For 11 crystals that contain indium, the minimum optical phonon frequency, elastic constant C44, Poisson's ratio and longitudinal speed of sound were calculated with MACE-MPA-0. The calculations were performed with MACE, and the results are collected in the table.

| crystal | structure | min. optical phonon at Γ (cm⁻¹) | C44 (GPa) | Poisson's ratio | longitudinal speed of sound (km/s) |
|---|---|---|---|---|---|
| LiInS2 | R-3m | 138.31 | 26.41 | 0.24 | 4.931 |
| ScInO3 | R3c | 135.21 | 70.86 | 0.31 | 6.857 |
| LuGa2InO6 | P-3m1 | 78.40 | 100.46 | 0.31 | 6.047 |
| Ta2InCuO6 | R32 | 19.39 | 34.13 | 0.32 | 4.553 |
| AlInAs2 | P-4m2 | 79.45 | 38.86 | 0.32 | 4.637 |
| In6Sb5N | P31m | 41.83 | 19.00 | 0.32 | 3.581 |
| InBSb2 | P3m1 | 55.27 | 20.74 | 0.33 | 3.475 |
| In4C3 | R-3m | 51.35 | 19.43 | 0.34 | 3.595 |
| TiInO3 | cubic perovskite | -141.30 | 71.45 | 0.35 | 7.333 |
| In3Te4 | Fd-3m | 12.12 | 14.53 | 0.39 | 2.986 |
| Ga3In5Pt4 | P-43m | 49.96 | 19.41 | 0.40 | 3.257 |

Where the Poisson's ratio is higher, the minimum optical phonon frequency is mostly lower. One deviation from the trend is found when In4C3 is compared with Ta2InCuO6: with a higher Poisson's ratio (0.34 against 0.32), In4C3 nevertheless has a minimum optical phonon frequency that is higher (51.35 cm⁻¹ against 19.39 cm⁻¹). The tendency is also not followed by InBSb2 and In6Sb5N. A higher Poisson's ratio is computed for InBSb2 (0.33) than for In6Sb5N (0.32), whereas the minimum optical phonon frequency of InBSb2, 55.27 cm⁻¹, is higher than that of In6Sb5N, 41.83 cm⁻¹.

Negative entries in the phonon frequency table correspond to imaginary frequencies. A structure with such frequencies is not stable in this form.